Calculations with PBEsol in VASP give the surface energy, mean nearest-neighbour distance and electron affinity of the 9 films with (100) faces listed in the table below.

```
crystal	crystal structure	film	surface energy (J/m²)	mean nearest-neighbour distance (Å)	electron affinity (eV)
CuBiTeO(100)	P4/nmm	8.0 Å	0.405	2.33	3.7
Na5Br2Cl3(100)	C2/m	13.6 Å	0.220	2.78	2.0
GaIn2P3(100)	I-4m2	10.1 Å	0.730	2.44	4.3
Ga2InP3(100)	I-4m2	5.9 Å	0.843	2.39	5.0
AlGa2Sb3(100)	Imm2	4.3 Å	0.497	2.61	3.8
Zn3TeSeS(100)	Imm2	6.1 Å	0.408	2.38	3.8
TaVO4(100)	I-4m2	3.9 Å	0.746	1.89	4.6
GaIn4As4P(100)	I-4m2	4.2 Å	0.491	2.51	3.9
SiO2(100)	P4_12_12	10.1 Å	2.045	1.58	4.7
```

- A higher surface energy mostly goes together with a larger electron affinity in this table, although some crystals depart from this.
- The tendency does not hold for AlGa2Sb3(100) and GaIn4As4P(100). Here the crystal with the higher surface energy, AlGa2Sb3(100) (0.497 J/m² against 0.491 J/m²), has the smaller electron affinity: 3.8 eV against 3.9 eV.
- The electron affinity spans a range from 2.0 eV for Na5Br2Cl3(100) up to 5.0 eV for Ga2InP3(100).